Crystals that contain arsenic: maximum zone-centre phonon frequency without LO shift and mean nearest-neighbour distance

Below are 8 crystals that contain arsenic with their maximum zone-centre phonon frequency without LO shift and mean nearest-neighbour distance. The values come from AM05 calculations in SIESTA 5.4.2. Unlike the other columns, the mean atomic mass comes directly from the formula.

| crystal | structure | mean atomic mass (u) | max. phonon at Γ, no LO shift (cm⁻¹) | mean nearest-neighbour distance (Å) |
|---|---|---|---|---|
| MgSn2As2 | R-3m | 82 | 208 | 2.7929 |
| Cd2AsF | P-6m2 | 80 | 253 | 2.5855 |
| CaCuAs | P6_3/mmc | 60 | 254 | 2.6391 |
| GaTlAsP | Pmm2 | 95 | 310 | 2.4883 |
| NiAs | NiAs type | 67 | 318 | 2.4246 |
| AlIn2SbAs2 | Imm2 | 88 | 331 | 2.6169 |
| AlIn2As3 | Imm2 | 80 | 343 | 2.5268 |
| InBSbAs | Pmm2 | 81 | 639 | 2.2934 |

At 639 cm⁻¹, the maximum zone-centre phonon frequency without LO shift of InBSbAs is the highest in the table. That of MgSn2As2, 208 cm⁻¹, is the lowest. Where the mean nearest-neighbour distance is larger, the maximum zone-centre phonon frequency without LO shift is mostly lower.

AlIn2SbAs2 and GaTlAsP go against this: AlIn2SbAs2 has the larger mean nearest-neighbour distance (2.6169 Å against 2.4883 Å), yet its maximum zone-centre phonon frequency without LO shift is higher (331 cm⁻¹ against 310 cm⁻¹). The tendency also fails for AlIn2As3 and NiAs. Although AlIn2As3 has the larger mean nearest-neighbour distance of the two (2.5268 Å, against 2.4246 Å for NiAs), its maximum zone-centre phonon frequency without LO shift is higher: 343 cm⁻¹ as opposed to 318 cm⁻¹. Crystals that contain indium (3 of them) have an average maximum zone-centre phonon frequency without LO shift of 438 cm⁻¹, and the others one of 269 cm⁻¹.